# Point defects in crystals that contain hafnium: maximum atomic spin moment and change in volume per atom

We report here the maximum atomic spin moment and change in volume per atom of 10 point defects in crystals that contain hafnium, as calculated at the PBEsol level in Quantum ESPRESSO.

\begin{tabular}{lrrrr}
\hline
crystal & crystal structure & defect & max. spin moment of an atom (μB) & change in volume (\%) \\
\hline
Li2HfVO4 & P4/mmm & 25\% Ag & 1.6 & 5.7 \\
Ba2HfTiO6 & Fm-3m & Fe-doped, cell of 40 atoms & 1.6 & -1.3 \\
Ba3Hf2SnO9 & P4/mmm & 11.1\% N & 0.6 & 1.3 \\
HfTi2GeO8 & P3 & 4.17\% N & 0.5 & 0.7 \\
ZrHfO4 & P-4m2 & 12.5\% N, −1\% biaxial strain in the (001) plane & 0.5 & 0.4 \\
HfSi3O8 & C2 & N-doped, cell of 24 atoms & 0.5 & 1.3 \\
HfWO5 & Cc & Nb-doped, cell of 28 atoms & 0.3 & 0.3 \\
HfSi2SnO8 & I-4m2 & B-doped, cell of 36 atoms & 0.2 & -1.3 \\
ZrHfTi2O8 & Pm & In-doped, cell of 24 atoms & 0.1 & 4.0 \\
Hf2SiSnO8 & I-4m2 & In-doped, cell of 48 atoms & 0.1 & 2.3 \\
\hline
\end{tabular}

Of the crystals in the table, 3 contain silicon. Their mean maximum atomic spin moment is 0.3 μB, whereas the remaining crystals average 0.7 μB. For the crystals in the table, the change in volume per atom and the maximum atomic spin moment appear to be unrelated.